**Mean nearest-neighbour distance, band gap, energy above the bulk and layer spacing of sheets that contain tellurium from calculation**

The following table gives mean nearest-neighbour distance, band gap, energy above the bulk and layer spacing for 8 sheets that contain tellurium. The values were obtained with r2SCAN+D3(BJ), as implemented in the unnamed code.

| crystal | form | mean nearest-neighbour distance (Å) | band gap (eV) | energy above the bulk (J/m²) | layer spacing (Å) |
|---|---|---|---|---|---|
| Mo3TeSeS4 | 2 layers | 2.4447 | 0.963 | 0.46 | 6.5183 |
| MoTeS | 3 layers | 2.5185 | 0.000 | 0.70 | 6.5981 |
| SiSbTe3 | 2 layers | 2.5913 | 1.057 | 0.31 | 7.2386 |
| ThTe2I2 | 3 layers | 2.9922 | 1.252 | 0.23 | 7.3010 |
| GeBiTe3 | 2 layers | 2.6674 | 0.996 | 0.29 | 7.3124 |
| In4TeSeS2 | 2 layers | 2.5823 | 1.523 | 0.24 | 8.5966 |
| GaInTe2 | 3 layers | 2.6832 | 0.908 | 0.25 | 8.7617 |
| Ta5Te2 | 2 layers | 2.8706 | 0.000 | 0.68 | 12.4505 |

Of the crystals listed, MoTeS has the highest energy above the bulk (0.70 J/m²) and ThTe2I2 the lowest (0.23 J/m²). As a tendency, the band gap is smaller for the crystals with a higher energy above the bulk. SiSbTe3 does not follow this tendency: its energy above the bulk is higher than that of GaInTe2 (0.31 J/m² compared with 0.25 J/m²), yet its band gap is larger (1.057 eV compared with 0.908 eV).